**The density and minimum optical phonon frequency of crystals that contain aluminium**

Below are 9 crystals that contain aluminium with their density and minimum optical phonon frequency. Every value comes from a PBEsol calculation in the unnamed code.

```
crystal         structure  density (g/cm³)  min. optical phonon at Γ (cm⁻¹)
AlGaO3                R-3              5.3                           177.47
AlGa2BN4               Cm              5.0                           143.32
Sc3AlInN5              Cm              5.3                           134.62
Al5Ni                C2/m              3.7                           112.05
Al2GaAs3             P3m1              4.2                            58.39
Al5GaSb6             P3m1              4.5                            30.64
La2ScAlO6          P4/mmm              6.2                          −118.90
YSc3AlN5             I4mm              4.7                          −169.82
BaCa3Nb2Al2O12       I4mm              4.9                          −178.38
```

No clear connection between the density and the minimum optical phonon frequency appears among these crystals. In the phonon table, a negative frequency stands for an imaginary one. An imaginary frequency means the structure is not stable in this form.